# Results for crystals that contain ruthenium: Sommerfeld coefficient, quasiparticle mass enhancement and maximum lasting d-shell moment

Using w2dynamics 1.1.5 on the bands of Quantum ESPRESSO 7.5 at the PBEsol+DMFT level, we calculated the Sommerfeld coefficient, quasiparticle mass enhancement and maximum lasting d-shell moment of 12 crystals that contain ruthenium. The table summarizes the results. The crystal structures were relaxed beforehand with r2SCAN. The calculations assume a paramagnet at 600 K.

<table>
<tr><th>crystal</th><th>structure</th><th>Sommerfeld coefficient γ (mJ/(K²·mol of atoms))</th><th>mass enhancement</th><th>max. lasting moment of a d shell (μB)</th></tr>
<tr><td>TiRuO4</td><td>P2_1/c</td><td>5.13</td><td>2.455</td><td>1.198</td></tr>
<tr><td>Sr3Ru2O7</td><td>I4/mmm</td><td>4.92</td><td>2.615</td><td>1.200</td></tr>
<tr><td>RhRu</td><td>WC type</td><td>3.20</td><td>1.213</td><td>0.150</td></tr>
<tr><td>PtRu</td><td>P4/nmm</td><td>2.42</td><td>1.128</td><td>0.133</td></tr>
<tr><td>IrRu</td><td>C2/m</td><td>2.33</td><td>1.107</td><td>0.111</td></tr>
<tr><td>Ca2LiRuO6</td><td>I4/m</td><td>2.15</td><td>1.347</td><td>0.515</td></tr>
<tr><td>Al3CoNiRu</td><td>P3m1</td><td>1.55</td><td>1.316</td><td>0.202</td></tr>
<tr><td>Ir3RuO8</td><td>Immm</td><td>1.49</td><td>1.121</td><td>0.296</td></tr>
<tr><td>NbRuGe</td><td>P-6m2</td><td>1.25</td><td>1.121</td><td>0.049</td></tr>
<tr><td>Al4RuOs</td><td>Pmc2_1</td><td>1.25</td><td>1.053</td><td>0.095</td></tr>
<tr><td>Al3PtRu2</td><td>Cmmm</td><td>0.53</td><td>1.087</td><td>0.041</td></tr>
<tr><td>In2Ru</td><td>Fddd</td><td>0.21</td><td>1.189</td><td>0.050</td></tr>
</table>

Crystals with a larger Sommerfeld coefficient tend to have a larger maximum lasting d-shell moment as well. RhRu departs from this trend: its Sommerfeld coefficient of 3.20 mJ/(K²·mol of atoms) exceeds the 2.15 mJ/(K²·mol of atoms) of Ca2LiRuO6, yet its maximum lasting d-shell moment of 0.150 μB is smaller than the 0.515 μB of Ca2LiRuO6. The largest Sommerfeld coefficient belongs to TiRuO4 (5.13 mJ/(K²·mol of atoms)), the smallest to In2Ru (0.21 mJ/(K²·mol of atoms)). A mean Sommerfeld coefficient of 3.42 mJ/(K²·mol of atoms) is found for the 4 crystals that contain oxygen, against 1.59 mJ/(K²·mol of atoms) for all others.